Calculated densities of states near the Fermi level are given here for 12 crystals that contain nickel. The method is SCAN, and the program is VASP. The crystal structures had been relaxed beforehand with PBE. The column of mean atomic mass needs no calculation. The formula fixes it.

```
crystal,mean atomic mass (u),DOS within 0.2 eV of the Fermi level (states/eV per atom)
Al4NiRhRu2 (R-3m),59.0,0.177
NiIrGe2 (Pmn2_1),99.0,0.178
Mn2NiCuSb2 (R3m),79.3,0.189
Al3NiIrRu (P4mm),72.2,0.257
Ni2SiGe (Pmc2_1),54.5,0.285
Al2CoNi (Pmm2),42.9,0.509
TiNiRuSi2 (I-4m2),52.8,0.542
SrNi2As2 (I4/mmm),71.0,0.581
HfNiPtSi2 (I-4m2),97.7,0.604
Fe4CoNi2 (R-3m),57.1,0.816
MnCoNi3Pd3 (P-4m2),76.2,0.829
Ni3Pd (Pmmm),70.6,1.230
```

No clear link between the density of states near the Fermi level and the mean atomic mass appears in these data.